**Log entry, crystals of space group P-3m1: volume per atom and density**

Below are calculated volume per atom and density for 11 crystals of space group P-3m1. The method throughout is PET-OMat-S+D3(BJ), and the code is UPET 0.3.1. Keep in mind that the mean atomic mass is fixed by the formula and is not an output of the calculations.

```
crystal	mean atomic mass (u)	volume per atom (Å³)	density (g/cm³)
Pt3SnS8	80.04	18.640	7.130
ZrPt3S8	77.75	19.158	6.739
LaLuAl2O6	46.38	12.297	6.263
LaYO3	55.16	14.816	6.183
Sc2InN3	41.13	11.712	5.831
Al2GaN3	27.62	8.639	5.309
Sc2GaN3	33.61	10.672	5.230
ZrSnSe2S2	72.00	23.374	5.115
Sc2AlN3	26.49	10.226	4.301
CsK2ScV2O8	34.71	16.300	3.536
ZrP2H2O6	22.83	12.604	3.009
```

The highest density belongs to Pt3SnS8, with 7.130 g/cm³, and the lowest density to ZrP2H2O6, with 3.009 g/cm³. Where the density is higher, the mean atomic mass is usually higher too.

Take Sc2InN3 (density 5.831 g/cm³, mean atomic mass 41.13 u) and ZrSnSe2S2 (density 5.115 g/cm³, mean atomic mass 72.00 u). The first has the higher density, but its mean atomic mass is lower, which goes against the trend. For ZrSnSe2S2 the atoms are heavier than for Sc2InN3, yet ZrSnSe2S2 is less dense. The reason is that they take up more room, 23.374 Å³ per atom compared with 11.712 Å³, and density is mean atomic mass over volume per atom. We see the same kind of break with Al2GaN3 and CsK2ScV2O8 too. For density, Al2GaN3 has 5.309 g/cm³ and CsK2ScV2O8 has 3.536 g/cm³, so the density of Al2GaN3 is higher. For mean atomic mass, however, Al2GaN3 has 27.62 u and CsK2ScV2O8 has 34.71 u, which means the mean atomic mass of Al2GaN3 is lower. Although the atoms of CsK2ScV2O8 are heavier, it is the less dense of the two because they take up more room, with a volume per atom of 16.300 Å³ against 8.639 Å³ for Al2GaN3. Density is the mean atomic mass divided by the volume per atom, so this fully accounts for it.